For 8 crystals of space group I-42d, I calculated the effective hole mass, volume per atom, effective electron mass and density with PBE in Quantum ESPRESSO. The results are in the table below.

```
crystal	hole mass (mₑ)	volume per atom (Å³)	electron mass (mₑ)	density (g/cm³)
Zr2SiN4	1.1	12.80	0.657	4.9
MgSiP2	0.3	21.18	0.357	2.2
CdSiAs2	0.1	24.84	0.036	4.9
AlAgTe2	0.2	31.54	0.104	5.1
Ti2SiN4	1.3	11.03	0.948	3.9
ZnSiAs2	0.1	22.25	0.061	4.5
LiBS2	0.5	14.90	0.431	2.3
AuBS2	0.6	16.23	0.211	7.0
```

The effective electron mass and the effective hole mass tend to rise together: crystals with a larger effective electron mass mostly show a larger effective hole mass. An exception can be seen in MgSiP2, whose effective electron mass (0.357 mₑ) is larger than that of AuBS2 (0.211 mₑ), while its effective hole mass (0.3 mₑ) is smaller than that of AuBS2 (0.6 mₑ).